Notes on crystals of space group P4/mmm that contain antimony: volume per atom and density

The following 13 crystals of space group P4/mmm that contain antimony were calculated with PBEsol. The program was CP2K. The table shows their volume per atom and density. The mean atomic mass in the table was not computed. It is fixed by the chemical formula.

| crystal | mean atomic mass (u) | volume per atom (Å³) | density (g/cm³) |
|---|---|---|---|
| ScAlSb2 | 78.86 | 24.83 | 5.3 |
| GaSb | 95.74 | 25.76 | 6.2 |
| SbAs | 98.34 | 25.35 | 6.4 |
| AlSb | 74.37 | 25.93 | 4.8 |
| Li6SbAs | 29.79 | 15.84 | 3.1 |
| LiSbTe2 | 95.97 | 28.31 | 5.6 |
| La2BiSb | 152.14 | 35.09 | 7.2 |
| Sb | 121.76 | 30.10 | 6.7 |
| NaSb | 72.38 | 25.98 | 4.6 |
| LiSb | 64.35 | 21.63 | 4.9 |
| InSb | 118.29 | 28.96 | 6.8 |
| Sr2NbSbO6 | 48.59 | 14.62 | 5.5 |
| SbSe3 | 89.67 | 24.22 | 6.1 |

Crystals with a larger volume per atom tend to have a higher mean atomic mass as well. The rule is not strict. Not every pair follows this. NaSb has a volume per atom of 25.98 Å³, and SbAs one of 25.35 Å³. The mean atomic mass of NaSb is lower, however, at 72.38 u compared with 98.34 u. Another exception appears when AlSb is compared with SbSe3. AlSb has a larger volume per atom (25.93 Å³ against 24.22 Å³). Its mean atomic mass is still lower (74.37 u against 89.67 u).